**Values of lattice parameter a and density across crystals of space group Pm-3**

Calculations with MACE-MPA-0 in MACE give the lattice parameter a and density of 10 crystals of space group Pm-3, collected in the table.

| crystal | a (Å) | density (g/cm³) |
|---|---|---|
| V6PdSi | 4.727 | 6.92 |
| Ti6AgIr | 5.041 | 7.61 |
| V6FeNi | 4.618 | 7.08 |
| V6NiSi | 4.659 | 6.44 |
| V6RuGe | 4.730 | 7.52 |
| Ti6CuIr | 4.980 | 7.30 |
| CuPtMo6 | 4.981 | 11.21 |
| Ti6AuIr | 5.023 | 8.86 |
| V6GaGe | 4.747 | 6.95 |
| CoCuW6 | 4.918 | 17.10 |

The density spans from 6.44 g/cm³ for V6NiSi to 17.10 g/cm³ for CoCuW6. Crystals with a higher density tend to have a larger lattice parameter a as well. CoCuW6 departs from this trend: its density of 17.10 g/cm³ exceeds the 7.61 g/cm³ of Ti6AgIr, yet its lattice parameter a of 4.918 Å is smaller than the 5.041 Å of Ti6AgIr.